Using VASP at the PBEsol level, we calculated the density, density of states near the Fermi level, Drude plasma energy and mean nearest-neighbour distance of 10 crystals of space group P-3m1 that contain silicon. The results are tabulated below.

```
crystal   density (g/cm³)  DOS within 0.2 eV of the Fermi level (states/eV per atom)  Drude plasma energy (eV)  mean nearest-neighbour distance (Å)
Ti3MoSi2            5.652                                                      0.742                      3.39                                 2.56
SrCd2Si2            5.015                                                      0.609                      4.44                                 2.75
Pd3Si2              8.428                                                      0.495                      6.69                                 2.47
Pt2Si3              9.970                                                      0.432                      6.82                                 2.47
Pt3Si2             13.524                                                      0.378                      7.18                                 2.46
YAl2Si2             3.368                                                      0.324                      4.68                                 2.58
CaSi2Ge2            3.868                                                      0.264                      4.54                                 2.58
SrSi2Sn2            4.873                                                      0.262                      4.04                                 2.78
SrSi2Pb2            6.633                                                      0.258                      3.37                                 2.90
CaAl2Si2            2.417                                                      0.147                      2.37                                 2.60
```

At 7.18 eV, the Drude plasma energy of Pt3Si2 is the highest in the set. At the other end, CaAl2Si2 has a Drude plasma energy of 2.37 eV. Crystals with a larger mean nearest-neighbour distance generally have a lower Drude plasma energy, although the trend is not without exceptions.

The tendency does not hold for SrCd2Si2 and Ti3MoSi2. The mean nearest-neighbour distance is 2.75 Å for SrCd2Si2 and 2.56 Å for Ti3MoSi2, while the Drude plasma energy is 4.44 eV and 3.39 eV respectively, so the Drude plasma energy of SrCd2Si2 is higher. SrSi2Sn2 and CaAl2Si2 provide a further counter-example. The mean nearest-neighbour distance is larger for SrSi2Sn2 than for CaAl2Si2, at 2.78 Å and 2.60 Å respectively, whereas the Drude plasma energy of SrSi2Sn2 (4.04 eV) is higher than that of CaAl2Si2 (2.37 eV).